For 11 crystals of space group P-43m that contain selenium, the bulk modulus, lattice parameter a and Young's modulus were calculated with SevenNet-0 using SevenNet 0.13.0. The results are tabulated below. The mean atomic masses were derived from the formulas alone.

```
crystal,bulk modulus (GPa),a (Å),mean atomic mass (u),Young's modulus (GPa)
Zn4Se3S,61.1,5.6678,66.31,63.05
Zn4TeSe3,53.6,5.8543,78.25,49.23
Zn3CdSe4,54.0,5.8580,78.05,49.80
Mg4Se3S,48.1,5.9250,45.77,47.71
Cd4SeS3,47.8,6.0121,78.10,33.24
Zn4Te3Se,43.8,6.0794,90.41,40.50
ZnCd3Se4,46.3,6.0943,89.81,36.89
Cd4Se3S,46.5,6.1450,89.83,37.74
Hg4Se3S,43.1,6.2060,133.92,22.61
Na3LuCdSe4,31.4,6.4260,74.69,28.32
BaNa3LuSe4,23.8,6.7807,77.46,25.06
```

Across the table, the bulk modulus ranged from 23.8 GPa for BaNa3LuSe4 to 61.1 GPa for Zn4Se3S. In general, the lattice parameter a was smaller where the bulk modulus was higher. An exception appeared between Cd4Se3S and Zn4Te3Se. The bulk modulus was 46.5 GPa for Cd4Se3S and 43.8 GPa for Zn4Te3Se, but the lattice parameter a was 6.1450 Å and 6.0794 Å, so the lattice parameter a of Cd4Se3S was larger. For the 5 entries that contain zinc, the mean bulk modulus came to 51.8 GPa. For the others it came to 40.1 GPa. The series Zn4Se3S 61.1 GPa, Cd4Se3S 46.5 GPa, Hg4Se3S 43.1 GPa differed in one element only, taken down a group, and the bulk modulus dropped at each step.